Calculated maximum shift of a host atom, defect formation energy and outward shift of the neighbours of point defects in crystals that contain zinc

For 14 point defects in crystals that contain zinc, the maximum shift of a host atom, defect formation energy and outward shift of the neighbours given below were obtained from MACE-MPA-0 calculations carried out in MACE.

| crystal | crystal structure | defect | max. shift of a host atom (Å) | defect formation energy (eV) | mean outward shift of neighbours (Å) |
|---|---|---|---|---|---|
| MgZn5O6 | P31m | Mg-on-Zn antisite (site 2 of 2), cell of 36 atoms | 0.027 | -2.4 | 0.0 |
| MgZn3O4 | Amm2 | Mg-on-Zn antisite (site 1 of 2), cell of 32 atoms | 0.021 | -2.4 | 0.0 |
| ZnCo3Si5 | P3m1 | Si-on-Zn antisite, cell of 36 atoms | 0.107 | -1.1 | 0.0 |
| MgZnAg6 | P4/mmm | Zn-on-Mg antisite, cell of 32 atoms | 0.029 | 0.5 | 0.0 |
| MnZnNi6 | P4/mmm | Ni-on-Mn antisite, cell of 32 atoms | 0.032 | 0.7 | 0.0 |
| ZnHg2Te3 | C2 | Zn-on-Te antisite (2-fold site), cell of 24 atoms | 0.394 | 1.1 | 0.0 |
| ZnSiO3 | R-3 | Si-on-Zn antisite, cell of 40 atoms | 0.228 | 1.6 | -0.2 |
| Zn2CdTe3 | Cm | Cd vacancy (site 2 of 2), cell of 35 atoms | 0.327 | 1.7 | -0.3 |
| Mg2ZnHgO4 | P4/mmm | O vacancy (next to 2 Hg and 4 Mg), cell of 31 atoms | 0.857 | 2.1 | -0.1 |
| Mg6ZnCdO8 | P4/mmm | Cd-on-Mg antisite (site 2 of 3), cell of 32 atoms | 0.139 | 4.2 | 0.1 |
| Mg2Zn3O5 | Imm2 | Zn vacancy (site 1 of 2), cell of 29 atoms | 0.233 | 4.5 | 0.2 |
| Mg5ZnO6 | P2/m | O vacancy (site 3 of 4), cell of 23 atoms | 0.292 | 6.0 | 0.0 |
| MgZnO2 | Pmn2_1 | Mg vacancy, cell of 31 atoms | 0.506 | 6.7 | 0.3 |
| ScZnInO4 | R3m | In vacancy, cell of 27 atoms | 0.458 | 7.3 | 0.3 |

Maximum shift of a host atom and defect formation energy are positively correlated in this set: crystals whose maximum shift of a host atom is larger mostly have a higher defect formation energy. One exception concerns the Zn-on-Te antisite in ZnHg2Te3 and the Cd-on-Mg antisite in Mg6ZnCdO8. The maximum shift of a host atom is larger for the Zn-on-Te antisite in ZnHg2Te3 (0.394 Å) than for the Cd-on-Mg antisite in Mg6ZnCdO8 (0.139 Å), whereas the defect formation energy is lower for the Zn-on-Te antisite in ZnHg2Te3 (1.1 eV) than for the Cd-on-Mg antisite in Mg6ZnCdO8 (4.2 eV).

Defect energies are for neutral defects, with atoms exchanged with the pure elements.